## Computed densities of states near the Fermi level of selected crystals that contain tantalum

This table gives densities of states near the Fermi level for 10 crystals that contain tantalum. None of these values are measured. They come from PBE calculations carried out in CP2K. Structural relaxation was done beforehand with PBEsol. The mean atomic mass is included for reference. It is fixed by the formula, not computed.

```
crystal,structure,DOS within 0.2 eV of the Fermi level (states/eV per atom),mean atomic mass (u)
Ti4TaC5,R-3m,0.215,43.25
Ta2V3CN4,Amm2,0.402,58.28
TaNbV2Si4,Pmmm,0.580,61.01
TaNb4N5,I4/m,0.368,62.26
Ta2CrSi6,C222,0.387,64.71
TaMo3N4,C2/m,0.465,65.60
Ti2Ta2NbCo5,P4/mmm,1.118,84.52
TaWSi3Ge,Amm2,0.235,86.95
Hf2TaC3,P-3m1,0.222,95.66
Ta3W2C5,C2/m,0.375,97.06
```

For this set of crystals, the density of states near the Fermi level does not follow the mean atomic mass in any obvious way.